The table lists the maximum zone-centre phonon frequency without LO shift and mean nearest-neighbour distance of 15 crystals that contain zirconium, which we calculate with PBEsol in SIESTA 5.4.2. The mean atomic mass does not come from the calculations. It follows from the formula.

| crystal | max. phonon at Γ, no LO shift (cm⁻¹) | mean atomic mass (u) | mean nearest-neighbour distance (Å) |
|---|---|---|---|
| ZrHf (WC type) | 138.74 | 134.9 | 3.13 |
| ZrPtP2 (P4/nmm) | 333.68 | 87.1 | 2.62 |
| Sr2ZrHfO6 (P4mm) | 792.18 | 54.1 | 2.17 |
| ZrZn2 (cubic Laves) | 326.34 | 74.0 | 2.72 |
| ZrHfC2 (P4/mmm) | 567.77 | 73.4 | 2.32 |
| ZrSnS4 (Cmmm) | 383.04 | 56.4 | 2.52 |
| ZrMoN2 (P-6m2) | 576.81 | 53.8 | 2.19 |
| Sr2ZrHfO6 (I4/m) | 816.36 | 54.1 | 2.17 |
| Ca2ZrHfO6 (P4/mmm) | 841.84 | 44.6 | 2.21 |
| MgZrBi2 (R-3m) | 189.13 | 133.4 | 3.00 |
| ZrRu (CsCl type) | 191.51 | 96.1 | 2.80 |
| ZrGa3 (Cu3Au type) | 233.80 | 75.1 | 2.88 |
| ZrN (NiAs type) | 642.84 | 52.6 | 2.32 |
| ZrS2 (Fd-3m) | 331.80 | 51.8 | 2.55 |
| ZrB2 (P6/mmm) | 803.89 | 37.6 | 2.06 |

Ca2ZrHfO6 gives the highest maximum zone-centre phonon frequency without LO shift, 841.84 cm⁻¹. At the other end, ZrHf gives 138.74 cm⁻¹. Sorting by maximum zone-centre phonon frequency without LO shift, we find that the mean nearest-neighbour distance mostly falls as the maximum zone-centre phonon frequency without LO shift rises. Ca2ZrHfO6 departs from this tendency. Its maximum zone-centre phonon frequency without LO shift is higher than that of Sr2ZrHfO6 (P4mm) (841.84 cm⁻¹ against 792.18 cm⁻¹), but its mean nearest-neighbour distance is larger (2.21 Å against 2.17 Å). For the 3 crystals that contain oxygen, the mean maximum zone-centre phonon frequency without LO shift is 816.79 cm⁻¹, compared with 393.28 cm⁻¹ for the rest.